Set: 13 crystals that contain nickel. Quantities: maximum atomic spin moment and density. Source: PBEsol calculations in GPAW 26.7.0.

```
crystal,structure,max. spin moment of an atom (μB),density (g/cm³)
NiF3,R-3,1.319,4.519
MnFe2NiB4,Pm,1.437,7.087
CoNiH2,P4/mmm,1.003,8.044
Al6Co2NiPtRh2,Imm2,0.640,8.091
Fe3Ni,P4/mmm,2.600,8.403
MnFeNi2,I-4m2,2.926,8.418
Co3NiSiGe,P3m1,0.408,8.602
CoNiGe2,P4/mmm,0.473,8.909
MnFeNi6,P4/mmm,3.105,8.917
NiCu,CsCl type,0.192,9.308
NiCu,Pmmn,0.314,9.328
NiCu,P4/mmm,0.607,9.352
VFeNi3Pd3,P-4m2,3.075,10.011
```

The density gives no useful guide to the maximum atomic spin moment for these crystals. Some of these crystals exist only on paper. Whether all of them can be made is not shown by calculations like these.